## A comparison of lattice parameter a and minimum direct gap across crystals of space group P-4m2

Calculations with PBE+rVV10L in VASP provide the lattice parameter a and minimum direct gap of the 8 crystals of space group P-4m2 shown in the table below.

<table>
<tr><th>crystal</th><th>a (Å)</th><th>minimum direct gap (eV)</th></tr>
<tr><td>LuSbN2F2</td><td>3.6570</td><td>0.4</td></tr>
<tr><td>LuTaN2F2</td><td>3.6231</td><td>2.4</td></tr>
<tr><td>LuNbO4</td><td>3.5636</td><td>2.0</td></tr>
<tr><td>KMgScN2</td><td>3.9244</td><td>2.3</td></tr>
<tr><td>MgZnO2</td><td>3.2752</td><td>1.8</td></tr>
<tr><td>Ga2AsP</td><td>3.9597</td><td>0.9</td></tr>
<tr><td>ZrHfO4</td><td>3.5973</td><td>4.3</td></tr>
<tr><td>HfSnO4</td><td>3.5816</td><td>1.9</td></tr>
</table>

The table offers no clear connection between the minimum direct gap of a crystal and its lattice parameter a.